## Table of volume per atom and density for crystals that contain lanthanum

Listed below are the calculated volume per atom and density of 10 crystals that contain lanthanum. The calculations were done with r2SCAN in VASP 6.6.1. The mean atomic mass in the table is not a result of the calculations. It follows directly from the chemical formula.

```
crystal       structure  mean atomic mass (u)  volume per atom (Å³)  density (g/cm³)
La2Si2O7           C2/m                  40.5                 14.68             4.59
BaLaAgTeO6        F-43m                  60.8                 14.59             6.92
La3GeN3O2          Fmm2                  62.6                 14.77             7.04
Ba2LaCu2BiO7       Pmm2                  66.3                 15.16             7.26
LaLuS3             C2/m                  82.0                 24.73             5.51
La4SeS3           Pm-3m                  91.3                 26.22             5.79
LaCuTe2            R-3m                 114.4                 29.24             6.50
LaIn          CsCl type                 126.9                 31.00             6.79
LaI           NiAs type                 132.9                 33.45             6.60
LaPb2Bi          P4/mmm                 190.6                 30.85            10.26
```

In most cases, a larger volume per atom goes together with a higher mean atomic mass. A comparison of La2Si2O7 with BaLaAgTeO6 runs against this tendency: La2Si2O7 has a larger volume per atom (14.68 Å³ against 14.59 Å³), and yet its mean atomic mass, 40.5 u, is lower than the 60.8 u of BaLaAgTeO6. LaIn and LaPb2Bi have nearly the same volume per atom (31.00 Å³ and 30.85 Å³), but their mean atomic mass differs clearly: 126.9 u for LaIn and 190.6 u for LaPb2Bi.

The calculations do not establish that every crystal listed can be made, and some of them exist only on paper.